# Results of a calculation of density and volume per atom for crystals of two elements

We calculated the density and volume per atom of 12 crystals of two elements with LDA as implemented in VASP 6.6.1, and the table that follows reports the values obtained. The column giving the mean atomic mass is determined by the formula of each crystal rather than by the calculations.

| crystal | structure | density (g/cm³) | volume per atom (Å³) | mean atomic mass (u) |
|---|---|---|---|---|
| BiTe | zinc blende | 6.37 | 43.90 | 168.3 |
| CdRe | P4/mmm | 15.19 | 16.32 | 149.3 |
| PtSn4 | Ccce | 9.70 | 22.94 | 134.0 |
| AgI | zinc blende | 6.10 | 31.97 | 117.4 |
| ZrSn2 | Fddd | 8.40 | 21.66 | 109.5 |
| NaLu | P4/mmm | 5.81 | 28.28 | 99.0 |
| GaAs | rock salt | 6.59 | 18.22 | 72.3 |
| HfO2 | P2_1/c | 10.59 | 11.00 | 70.2 |
| K2Pd | P4/mmm | 3.02 | 33.85 | 61.5 |
| CaSe | zinc blende | 2.98 | 33.21 | 59.5 |
| Rb2O3 | I-43d | 4.14 | 17.56 | 43.8 |
| VSi2 | P6_222 | 4.86 | 12.20 | 35.7 |

- The calculated density reaches its largest value for CdRe, namely 15.19 g/cm³, and its smallest for CaSe, namely 2.98 g/cm³.
- On the whole, the mean atomic mass is higher where the density is higher, even if not every pair of crystals follows this pattern.
- Not all crystals follow the trend, as HfO2 and BiTe show. The density is higher for HfO2 (10.59 g/cm³ versus 6.37 g/cm³), but the mean atomic mass of HfO2, 70.2 u, is lower than that of BiTe, 168.3 u.
- For BiTe, the mean atomic mass is higher than for HfO2, yet the density is lower. The reason lies in the volume per atom: 43.90 Å³ for BiTe against 11.00 Å³ for HfO2. Because density is the mean atomic mass divided by this volume, the roomier packing decides the comparison.
- The same kind of deviation also occurs for GaAs relative to AgI, where a higher density (6.59 g/cm³ versus 6.10 g/cm³) is accompanied by a mean atomic mass that is lower (72.3 u versus 117.4 u).
- The lower density of AgI compared with GaAs comes despite its heavier atoms. It follows from the volume per atom, which is 31.97 Å³ for AgI and only 18.22 Å³ for GaAs, and since density is mass over volume per atom, this is the whole explanation.